### Computed elastic constant C33, longitudinal speed of sound and volume per atom for a set of crystals of four elements

Listed below are the elastic constant C33, longitudinal speed of sound and volume per atom of 8 crystals of four elements, each computed at the SevenNet-l3i5 level with SevenNet.

```
crystal	structure	C33 (GPa)	longitudinal speed of sound (km/s)	volume per atom (Å³)
YAl2GaO6	R3	265.8	7.51	10.38
BaZrAl2O6	P4/mmm	348.0	7.49	10.77
YAlGa2O6	R3	236.6	6.85	10.84
Zn2AlInO5	P6_3/mmc	267.7	6.39	11.85
AlB2SbP2	P3m1	240.7	6.39	16.31
Al3BSb3As	R3m	109.5	4.65	25.67
LiTi2SbS6	R3	67.3	4.63	20.06
Ba2MnCdO4	P4/mmm	112.1	4.03	17.90
```

When the crystals were compared pairwise, the one with the higher elastic constant C33 usually had the smaller volume per atom. The trend was broken by BaZrAl2O6 and YAl2GaO6: although the elastic constant C33 was higher for BaZrAl2O6 (348.0 GPa) than for YAl2GaO6 (265.8 GPa), the volume per atom of BaZrAl2O6 was larger, at 10.77 Å³ against 10.38 Å³. The elastic constant C33 ranged from 67.3 GPa for LiTi2SbS6 to 348.0 GPa for BaZrAl2O6.